Table of crystals of space group Pmmm with mean nearest-neighbour distance and minimum optical phonon frequency

We calculate mean nearest-neighbour distance and minimum optical phonon frequency for 10 crystals of space group Pmmm with PBEsol, running SIESTA 5.4.2, and list the results below.

| crystal | mean nearest-neighbour distance (Å) | min. optical phonon at Γ (cm⁻¹) |
|---|---|---|
| KNaTaNbO6 | 2.145 | −82 |
| ZrHfTi2N4 | 2.185 | 129 |
| ScNbH2 | 1.934 | 147 |
| TiAl2Mo | 2.704 | 22 |
| SrCuSO | 2.317 | −96 |
| Ti3VSi2Ge2 | 2.573 | 53 |
| TiNbAl2 | 2.793 | 97 |
| CuRh3 | 2.624 | 138 |
| KNaNbBiO6 | 2.172 | −207 |
| TaW2Mo | 2.746 | 145 |

The minimum optical phonon frequency and the mean nearest-neighbour distance vary here without any clear connection. The minimum optical phonon frequency hardly separates ScNbH2 (147 cm⁻¹) from TaW2Mo (145 cm⁻¹). The mean nearest-neighbour distance does, with 1.934 Å against 2.746 Å.

Reading the table: negative frequencies are imaginary ones, and they show that this form of the structure is not stable.